### Point defects in crystals that contain oxygen and their calculated change in volume per atom and distance to the site's neighbours

We list below the change in volume per atom and distance to the site's neighbours of 7 point defects in crystals that contain oxygen. None of these numbers is measured: all come from MACE-MPA-0 calculations run in MACE 0.3.16.

```
crystal    crystal structure                                                             defect  change in volume (%)  mean distance to neighbours (Å)
ZnCd3O4                P-43m                                         In-doped, cell of 32 atoms                   2.2                           2.1077
Al2O3                    R-3                                                           6.25% Ge                   1.1                           1.9440
GaIn3O6                   R3                                         Zr-doped, cell of 40 atoms                   0.4                           2.1483
MoO2                P4_2/mnm                                         Ta-doped, cell of 24 atoms                   0.3                           2.0160
WO3                     Pmmn  Nb-doped, −1% biaxial strain in the (100) plane, cell of 32 atoms                   0.3                           1.9742
ZrTaPb2O6             P4/mmm                                                            4.17% N                   0.2                           1.9578
Li2NbBiO6                 R3                                         Sn-doped, cell of 40 atoms                  −0.9                           2.1130
```

Knowing the distance to the site's neighbours of a crystal in this table tells us little about its change in volume per atom. The change in volume per atom ranges from −0.9 % for Sn-doped Li2NbBiO6 up to 2.2 % for In-doped ZnCd3O4.